I've put the density of states near the Fermi level and work function of 12 films with (11-20) faces into the table below. The figures come from LDA calculations run in GPAW. For the geometries, I used structures that had been relaxed with PBEsol beforehand.

| crystal | crystal structure | film | DOS within 0.2 eV of the Fermi level (states/eV per atom) | work function (eV) |
|---|---|---|---|---|
| PtTeSe(11-20) | P3m1 | 9.9 Å | 0.32 | 5.04 |
| Si3C(11-20) | R3m | 16.5 Å | 0.22 | 4.87 |
| PtTe(11-20) | R-3m | 6.0 Å | 0.69 | 4.84 |
| In2AsP(11-20) | R-3m | 3.9 Å | 0.32 | 4.81 |
| MnTe(11-20) | wurtzite | 8.9 Å | 0.58 | 4.81 |
| Ni2BiAs(11-20) | P-6m2 | 7.6 Å | 0.63 | 4.79 |
| WP(11-20) | WC type | 4.8 Å | 0.29 | 4.76 |
| Si2GeC(11-20) | R3m | 6.7 Å | 0.31 | 4.64 |
| WMoN(11-20) | R3m | 5.7 Å | 0.69 | 4.46 |
| MgAl2Si2(11-20) | P-3m1 | 8.1 Å | 0.13 | 4.43 |
| TiNbC2(11-20) | R-3m | 6.2 Å | 0.55 | 4.25 |
| Lu2ScB6(11-20) | – | 10 Å, Sc at the surface | 0.46 | 3.95 |

There is no obvious link between the density of states near the Fermi level and the work function here. PtTeSe(11-20) has the largest work function in the table, at 5.04 eV, and Lu2ScB6(11-20) the smallest, at 3.95 eV. If you take the 3 crystals that contain tellurium, their mean work function comes to 4.90 eV, against 4.55 eV for the remainder.